# Table of density and mean nearest-neighbour distance for crystals of space group R3m that contain antimony

For 10 crystals of space group R3m that contain antimony, the density and mean nearest-neighbour distance were calculated with PBE+D3 using SIESTA 5.4.2, and the results are collected below. Keep in mind that the mean atomic mass comes straight from the formula, not from the calculations.

| crystal | mean atomic mass (u) | density (g/cm³) | mean nearest-neighbour distance (Å) |
|---|---|---|---|
| BiSbTe3 | 143 | 6.9 | 3.1030 |
| SnPbSb2 | 142 | 5.7 | 2.8919 |
| BiSbTe2Se | 133 | 6.9 | 3.0317 |
| BiSb3Te3Se3 | 119 | 6.5 | 2.9873 |
| GaInSb2 | 107 | 5.4 | 2.7331 |
| Ga2In3Sb3As2 | 100 | 5.3 | 2.6869 |
| InAlSb2 | 96 | 4.9 | 2.7255 |
| Al2GaIn2Sb5 | 96 | 4.9 | 2.7209 |
| AlGa2InSb4 | 96 | 5.1 | 2.7070 |
| Al2In3Sb3As2 | 91 | 4.9 | 2.6782 |

Crystals with a higher mean atomic mass mostly have a larger mean nearest-neighbour distance as well. Ga2In3Sb3As2 and InAlSb2 go against this: Ga2In3Sb3As2 has a mean atomic mass of 100 u and InAlSb2 one of 96 u, but the mean nearest-neighbour distance is 2.6869 Å for Ga2In3Sb3As2 and 2.7255 Å for InAlSb2, so that of Ga2In3Sb3As2 is smaller.